The table below lists the electron mean free path at 300 K, density, density of states near the Fermi level and lattice parameter a of 12 crystals with the Heusler structure, all calculated at the PBEsol level with the unnamed plane-wave code.

| crystal | electron mean free path at 300 K (nm) | density (g/cm³) | DOS within 0.2 eV of the Fermi level (states/eV per atom) | a (Å) |
|---|---|---|---|---|
| HfInCu2 | 9.8 | 11.09 | 0.32 | 6.314 |
| Al2RhIr | 56.7 | 10.94 | 0.33 | 5.963 |
| Al2CuRh | 9.2 | 6.99 | 0.35 | 5.939 |
| Al2CuIr | 8.9 | 9.69 | 0.36 | 5.965 |
| MgScAu2 | 7.5 | 10.67 | 0.50 | 6.606 |
| Li2TiAl | 3.4 | 2.55 | 0.57 | 6.140 |
| MgScAg2 | 7.5 | 6.42 | 0.66 | 6.655 |
| MgScCu2 | 6.7 | 5.20 | 0.66 | 6.307 |
| HfAlNi2 | 3.0 | 9.82 | 0.71 | 6.023 |
| AlGaRu2 | 7.0 | 9.35 | 0.82 | 5.965 |
| TiTaMo2 | 4.8 | 11.03 | 1.15 | 6.327 |
| TiTa2W | 2.6 | 14.79 | 1.43 | 6.436 |

In most cases, the crystal with the longer electron mean free path at 300 K of a given pair is the one with the lower density of states near the Fermi level. Compare AlGaRu2 with Li2TiAl: the electron mean free path at 300 K is longer for AlGaRu2 (7.0 nm, against 3.4 nm), whereas the density of states near the Fermi level is higher (0.82 states/eV per atom, against 0.57 states/eV per atom). A similar departure is seen for TiTaMo2 relative to HfAlNi2: with an electron mean free path at 300 K of 4.8 nm against 3.0 nm, TiTaMo2 has the longer value, and yet its density of states near the Fermi level is higher, 1.15 states/eV per atom compared with 0.71 states/eV per atom for HfAlNi2.